The table below lists the electron affinity, surface energy, mean nearest-neighbour distance and ionisation energy of 11 films that contain arsenic. All values were calculated with r2SCAN in the unnamed plane-wave code.

```
crystal            crystal structure    film  electron affinity (eV)  surface energy (J/m²)  mean nearest-neighbour distance (Å)  ionisation energy (eV)
Ga2InAsP2(010)                  Imm2  12.0 Å                   4.350                    0.9                                 2.40                   5.268
Ba2CdAs2(100)                 Cmc2_1   6.8 Å                   2.497                    0.8                                 2.86                   3.432
Al4Sb3As(11-20)                  R3m   6.4 Å                   4.882                    0.7                                 2.58                   5.266
GaInAsN(11-20)                   R3m   7.6 Å                   4.490                    0.7                                 2.08                   5.257
Al2GaInSbAs3(010)                 Cm   8.3 Å                   3.939                    0.6                                 2.49                   5.288
In4AsP3(11-20)                  P3m1   6.3 Å                   4.130                    0.6                                 2.54                   5.626
In2AsP(110)                    I-42d  12.9 Å                   4.101                    0.6                                 2.56                   5.249
La5As4P(010)                    Immm  12.2 Å                   3.698                    0.6                                 3.02                   3.807
CdPbAsP(010)                      Cc   8.6 Å                   4.494                    0.5                                 2.59                   5.158
GaIn4Bi3As2(100)               I-4m2   4.6 Å                   4.143                    0.3                                 2.70                   4.375
Rb3As(0001)                 P6_3/mmc   5.4 Å                   1.598                    0.2                                 3.62                   1.888
```

Among these crystals, GaInAsN(11-20) had the smallest mean nearest-neighbour distance (2.08 Å) and Rb3As(0001) the largest (3.62 Å). On the whole, the ionisation energy decreased as the mean nearest-neighbour distance increased, so that crystals with a larger mean nearest-neighbour distance mostly had a lower ionisation energy. An exception to this tendency was In4AsP3(11-20): its mean nearest-neighbour distance was larger than that of GaInAsN(11-20) (2.54 Å against 2.08 Å), yet its ionisation energy was higher (5.626 eV against 5.257 eV).